The following table covers 6 crystals of space group C2/m that contain oxygen. The band gap and formation energy given there were calculated in GPAW 26.7.0 with r2SCAN.

| crystal | band gap (eV) | formation energy (eV/atom) |
|---|---|---|
| Zr3Hf2O10 | 4.0 | -3.71 |
| CaV2O6 | 3.2 | -2.79 |
| Zr2SiGeO8 | 1.9 | -2.86 |
| Ca4AgAuO6 | 0.0 | -2.14 |
| W2SiGeO8 | 0.0 | -2.09 |
| Ca4RhIrO8 | 0.0 | -2.21 |

The highest formation energy belongs to W2SiGeO8 (-2.09 eV/atom), and the lowest formation energy to Zr3Hf2O10 (-3.71 eV/atom). Crystals with a higher formation energy tend, on the whole, to have a smaller band gap. An exception can be seen in CaV2O6, whose formation energy (-2.79 eV/atom) is higher than that of Zr2SiGeO8 (-2.86 eV/atom), while its band gap (3.2 eV) is larger than that of Zr2SiGeO8 (1.9 eV).